Below are the electron affinity and mean nearest-neighbour distance of 10 sheets that contain germanium. They were calculated with VASP, using rev-vdW-DF2.

| crystal | form | electron affinity (eV) | mean nearest-neighbour distance (Å) |
|---|---|---|---|
| GeSnSe2 | single layer | 4.12 | 2.63 |
| GeC | 2 layers | 3.99 | 1.87 |
| GeBi2Te4 | single layer | 4.38 | 3.04 |
| Ge2SeS | 3 layers | 3.78 | 2.49 |
| Ge2Bi2Se5 | single layer | 5.02 | 2.84 |
| Ge6Sn2Se5S3 | single layer | 3.82 | 2.53 |
| Ge2Sb2Se5 | 2 layers | 4.92 | 2.81 |
| GeBi2Te2Se2 | single layer | 5.17 | 2.92 |
| Ge2Sb2S5 | parallel, S over Sb | 5.08 | 2.69 |
| GePbO2 | 2 layers | 2.73 | 2.00 |

As a tendency, the electron affinity was larger for crystals with a larger mean nearest-neighbour distance. Against this tendency, the electron affinity of GeBi2Te4 (4.38 eV) was smaller than that of Ge2Sb2S5 (5.08 eV), even though its mean nearest-neighbour distance was larger (3.04 Å against 2.69 Å). Another exception was found for Ge2SeS and GeC. The mean nearest-neighbour distance of Ge2SeS, 2.49 Å, was larger than that of GeC, 1.87 Å, but the electron affinity of Ge2SeS, 3.78 eV, was smaller than that of GeC, 3.99 eV. Of the entries, 3 contain bismuth. Their mean electron affinity was 4.86 eV, compared with 4.06 eV for the others. GeBi2Te2Se2 had the largest electron affinity in the table (5.17 eV), and GePbO2 had the smallest electron affinity (2.73 eV).